### Crystals of four elements: formation energy and effective hole mass

Here are 12 crystals of four elements, each with its formation energy and effective hole mass. The numbers come from calculations with OFR2, run in VASP 6.6.1. Not all of these crystals are known to be makeable. Calculations of this kind cannot settle that, and some exist only on paper.

| crystal | structure | formation energy (eV/atom) | hole mass (mₑ) |
|---|---|---|---|
| Be2SiGeAs4 | I-4 | -0.233 | 0.215 |
| Be2SiGeP4 | I-4 | -0.360 | 0.288 |
| AlGaAu2S4 | I-4 | -0.534 | 0.322 |
| InCd2AgSe4 | I-42m | -0.561 | 0.145 |
| CsMg4As2P | P4/mmm | -0.733 | 1.080 |
| YScC3N6 | Cm | -0.843 | 1.306 |
| Hf4PdPt3Ge4 | P-43m | -0.964 | 0.352 |
| Bi4TeSO4 | Cmmm | -0.983 | 0.491 |
| Zr4PdPt3Ge4 | P-43m | -1.010 | 0.414 |
| Na2AlGaS4 | I-4 | -1.179 | 0.736 |
| Hf2SiGeO8 | I-4m2 | -2.974 | 2.717 |
| LuYAl2O6 | P4/mmm | -3.256 | 0.736 |

There is a clear tendency here. The formation energy is usually lower when the effective hole mass is larger. CsMg4As2P and Zr4PdPt3Ge4 break the pattern. The effective hole mass of CsMg4As2P, 1.080 mₑ, is larger than the 0.414 mₑ of Zr4PdPt3Ge4. Even so, its formation energy is higher: -0.733 eV/atom against -1.010 eV/atom. At the top of the effective hole mass scale sits Hf2SiGeO8, with 2.717 mₑ. At the bottom sits InCd2AgSe4, with 0.145 mₑ.